# Computed lattice parameter a, formation energy and density: crystals with the zinc-blende structure

Listed below are 10 crystals with the zinc-blende structure together with their lattice parameter a, formation energy and density. All values were calculated with PET-MAD-S 1.6 using UPET 0.3.1.

```json
[
  {"crystal": "HfN", "a (Å)": 4.90, "formation energy (eV/atom)": -1.657, "density (g/cm³)": 10.9},
  {"crystal": "PtSb", "a (Å)": 5.99, "formation energy (eV/atom)": -0.167, "density (g/cm³)": 9.8},
  {"crystal": "GaBi", "a (Å)": 6.36, "formation energy (eV/atom)": -0.030, "density (g/cm³)": 7.2},
  {"crystal": "CdAs", "a (Å)": 6.05, "formation energy (eV/atom)": 0.146, "density (g/cm³)": 5.6},
  {"crystal": "BAs", "a (Å)": 4.78, "formation energy (eV/atom)": -0.098, "density (g/cm³)": 5.2},
  {"crystal": "InTe", "a (Å)": 6.92, "formation energy (eV/atom)": -0.184, "density (g/cm³)": 4.9},
  {"crystal": "NbP", "a (Å)": 5.58, "formation energy (eV/atom)": -0.182, "density (g/cm³)": 4.7},
  {"crystal": "SiSn", "a (Å)": 6.03, "formation energy (eV/atom)": 0.162, "density (g/cm³)": 4.4},
  {"crystal": "SnP", "a (Å)": 6.19, "formation energy (eV/atom)": 0.269, "density (g/cm³)": 4.2},
  {"crystal": "TiGe", "a (Å)": 5.81, "formation energy (eV/atom)": 0.444, "density (g/cm³)": 4.1}
]
```

In general, the formation energy is lower where the density is higher. This does not hold for every pair. GaBi has a higher density than InTe (7.2 g/cm³ against 4.9 g/cm³), but a higher formation energy (-0.030 eV/atom against -0.184 eV/atom). The highest formation energy in the table is found for TiGe (0.444 eV/atom), the lowest for HfN (-1.657 eV/atom).